The minimum direct gap, ionisation energy and electron affinity of 12 films with (110) faces appear in the table that follows. They come from calculations with PBE+D3(BJ), carried out in CP2K.

| crystal | crystal structure | film | minimum direct gap (eV) | ionisation energy (eV) | electron affinity (eV) |
|---|---|---|---|---|---|
| GaP(110) | – | 10 Å, P at the surface | 1.747 | 5.276 | 4.3 |
| LiGaO2(110) | P4/mmm | 4.2 Å | 1.596 | 5.879 | 4.7 |
| SiC(110) | zinc blende | 10.8 Å, H-capped | 2.103 | 5.097 | 3.1 |
| InAs(110) | zinc blende | 8.6 Å | 0.811 | 4.884 | 4.1 |
| AlAs(110) | zinc blende | 12.2 Å | 1.681 | 5.197 | 4.1 |
| CuI(110) | zinc blende | 8.4 Å | 1.734 | 4.689 | 3.0 |
| Ge(110) | diamond | 12.1 Å, H-capped | 0.853 | 4.340 | 3.8 |
| GeSn(110) | zinc blende | 4.3 Å, H-capped | 1.766 | 4.855 | 3.4 |
| InP(110) | zinc blende | 12.6 Å | 1.055 | 5.290 | 4.2 |
| KF(110) | rock salt | 9.4 Å | 4.603 | 5.547 | 0.9 |
| LiCl(110) | rock salt | 3.6 Å | 5.209 | 7.087 | 1.9 |
| Hg2TeSe(110) | Pmc2_1 | 11.6 Å | 0.395 | 5.091 | 4.7 |

Crystals with a larger minimum direct gap tend, on the whole, to have a smaller electron affinity. This does not hold for every pair. Although the minimum direct gap of GaP(110) (1.747 eV) is larger than that of Ge(110) (0.853 eV), the electron affinity of GaP(110) is larger: 4.3 eV against 3.8 eV. No crystal in the table exceeds the minimum direct gap of LiCl(110), which is 5.209 eV, and none falls below that of Hg2TeSe(110), which is 0.395 eV.